Table of electron mean free path at 300 K, mean nearest-neighbour distance and density for crystals of two elements

Electron mean free path at 300 K, mean nearest-neighbour distance and density of 9 crystals of two elements, from r2SCAN calculations in the unnamed plane-wave code. Mean atomic mass comes from the formula alone.

| crystal | structure | electron mean free path at 300 K (nm) | mean nearest-neighbour distance (Å) | density (g/cm³) | mean atomic mass (u) |
|---|---|---|---|---|---|
| Al5W | R32 | 10.9 | 2.713 | 5.84 | 53.1 |
| Nb2P3 | P-6m2 | 2.0 | 2.372 | 5.44 | 55.7 |
| V2Ga | I4/mmm | 3.7 | 2.567 | 6.94 | 57.2 |
| Nb2C | P-31m | 5.7 | 2.188 | 7.80 | 65.9 |
| VMo | CsCl type | 11.3 | 2.647 | 8.54 | 73.4 |
| Al2Ir | P4/mmm | 18.1 | 2.548 | 8.05 | 82.1 |
| Rh7Sn | Fm-3m | 6.2 | 2.728 | 12.13 | 104.9 |
| AgPd | WC type | 34.5 | 2.817 | 11.13 | 107.1 |
| SnSb | I4mm | 13.4 | 2.888 | 6.57 | 120.2 |

Mostly, a crystal with a higher mean atomic mass also has a longer electron mean free path at 300 K. V2Ga and Al5W go against this. V2Ga has the higher mean atomic mass (57.2 u against 53.1 u) but a shorter electron mean free path at 300 K (3.7 nm against 10.9 nm). Of all entries, AgPd has the longest electron mean free path at 300 K and Nb2P3 the shortest electron mean free path at 300 K, with 34.5 nm and 2.0 nm.